This memo covers 7 point defects in crystals that contain bismuth. For each one the table gives maximum atomic spin moment and outward shift of the neighbours, as calculated with r2SCAN+D3(BJ) in VASP 6.6.1.

| crystal | crystal structure | defect | max. spin moment of an atom (μB) | mean outward shift of neighbours (Å) |
|---|---|---|---|---|
| BiSBr | Pnma | S-on-Br antisite, cell of 24 atoms | 0.5 | -0.06 |
| BiTeI | P3m1 | Bi vacancy, cell of 26 atoms | 0.4 | 0.00 |
| BiI | C2/m | I vacancy (site 1 of 2), cell of 23 atoms | 0.2 | -0.22 |
| BiClO | P4/nmm | Cl vacancy, cell of 23 atoms | 0.1 | -0.01 |
| BiSI | Pnma | Bi vacancy, cell of 23 atoms | 0.2 | -1.00 |
| BiSCl | Pnma | Bi vacancy, cell of 23 atoms | 0.2 | -0.51 |
| NaBiAsBr | R3m | As vacancy, cell of 27 atoms | 0.1 | -0.07 |

There is no obvious pattern connecting outward shift of the neighbours with maximum atomic spin moment in the table. The Bi vacancy in BiTeI comes out on top for outward shift of the neighbours with 0.00 Å, while the Bi vacancy in BiSI sits at the bottom with -1.00 Å. For outward shift of the neighbours, the mean is -0.52 Å across the 3 crystals that contain sulfur and -0.07 Å across the others.